Calculations with SevenNet-0 in SevenNet 0.13.0 were carried out for 20 crystals of four elements, and the resulting formation energy and Young's modulus are collected below.

```json
[
  {"crystal": "CaMgAsBr", "structure": "Pmm2", "formation energy (eV/atom)": -1.09, "Young's modulus (GPa)": 27.7},
  {"crystal": "NaBiSeS", "structure": "Pmn2_1", "formation energy (eV/atom)": -0.62, "Young's modulus (GPa)": 32.8},
  {"crystal": "AlGa2InSb4", "structure": "Pmm2", "formation energy (eV/atom)": -0.14, "Young's modulus (GPa)": 39.2},
  {"crystal": "LaYTi2Se6", "structure": "Fm-3m", "formation energy (eV/atom)": -1.20, "Young's modulus (GPa)": 52.2},
  {"crystal": "SrHfRu2O6", "structure": "Fm-3m", "formation energy (eV/atom)": -1.39, "Young's modulus (GPa)": 60.8},
  {"crystal": "Ni3PtSiGe3", "structure": "Pm", "formation energy (eV/atom)": -0.41, "Young's modulus (GPa)": 86.7},
  {"crystal": "Na5Li3HfO6", "structure": "R3", "formation energy (eV/atom)": -1.94, "Young's modulus (GPa)": 89.2},
  {"crystal": "HfIn2GeO7", "structure": "Cm", "formation energy (eV/atom)": -2.13, "Young's modulus (GPa)": 100.8},
  {"crystal": "Sr2HfPbO6", "structure": "Fm-3m", "formation energy (eV/atom)": -2.52, "Young's modulus (GPa)": 119.0},
  {"crystal": "MnCoNiPt", "structure": "Pmmm", "formation energy (eV/atom)": -0.12, "Young's modulus (GPa)": 138.1},
  {"crystal": "BaSrRu2O6", "structure": "Amm2", "formation energy (eV/atom)": -1.71, "Young's modulus (GPa)": 144.8},
  {"crystal": "WMoSi3Ge", "structure": "Amm2", "formation energy (eV/atom)": -0.38, "Young's modulus (GPa)": 150.8},
  {"crystal": "YScSi2O7", "structure": "C2/m", "formation energy (eV/atom)": -3.23, "Young's modulus (GPa)": 150.8},
  {"crystal": "MgHfTiO5", "structure": "Amm2", "formation energy (eV/atom)": -3.18, "Young's modulus (GPa)": 157.1},
  {"crystal": "Ta3Nb3As2P4", "structure": "Imm2", "formation energy (eV/atom)": -0.79, "Young's modulus (GPa)": 164.0},
  {"crystal": "AlGa3In4N8", "structure": "Pm", "formation energy (eV/atom)": -0.28, "Young's modulus (GPa)": 171.8},
  {"crystal": "Ti2Al3IrRu4", "structure": "P4mm", "formation energy (eV/atom)": -0.84, "Young's modulus (GPa)": 175.2},
  {"crystal": "TiIrRu2O8", "structure": "P2/m", "formation energy (eV/atom)": -1.45, "Young's modulus (GPa)": 180.9},
  {"crystal": "NaLi3Ta4O12", "structure": "R32", "formation energy (eV/atom)": -2.71, "Young's modulus (GPa)": 201.4},
  {"crystal": "Ta2Nb3C2N3", "structure": "Amm2", "formation energy (eV/atom)": -0.67, "Young's modulus (GPa)": 328.4}
]
```

At the ends of the range of the Young's modulus stand Ta2Nb3C2N3 (328.4 GPa) and CaMgAsBr (27.7 GPa). A clear connection between the Young's modulus and the formation energy is not apparent in these data.